**Data brief: formation energy and minimum direct gap of crystals that contain selenium**

This brief covers 9 crystals that contain selenium. Their formation energy and minimum direct gap were calculated with r2SCAN+rVV10, run in VASP 6.6.1. Unlike the other columns, the mean atomic mass comes from the formula alone.

```
crystal,structure,mean atomic mass (u),formation energy (eV/atom),minimum direct gap (eV)
Ge2Sb4Te7Se,Cm,114.6,-0.12,0.29
CrSe2,P6_3/mmc,70.0,-0.43,0.75
ZrHfSe4,P2/m,97.6,-1.56,0.87
Sb2Se3,Pnma,96.1,-0.29,1.09
PtSn3Se8,P-3m1,98.6,-0.44,1.23
Sc2Se3,R-3m,65.4,-1.92,2.14
Pb3SeO6,Cmcm,79.7,-1.15,2.40
Sc2SeO2,I4/mmm,40.2,-3.23,2.50
Se2C,Pa-3,56.7,0.68,2.69
```

Se2C has the largest minimum direct gap (2.69 eV), while Ge2Sb4Te7Se has the smallest minimum direct gap (0.29 eV). The mean atomic mass and the minimum direct gap broadly run in opposite directions: crystals with a higher mean atomic mass generally have a smaller minimum direct gap. For PtSn3Se8 and CrSe2 the order is different: PtSn3Se8 has the higher mean atomic mass (98.6 u versus 70.0 u), while its minimum direct gap (1.23 eV) is larger than that of CrSe2 (0.75 eV).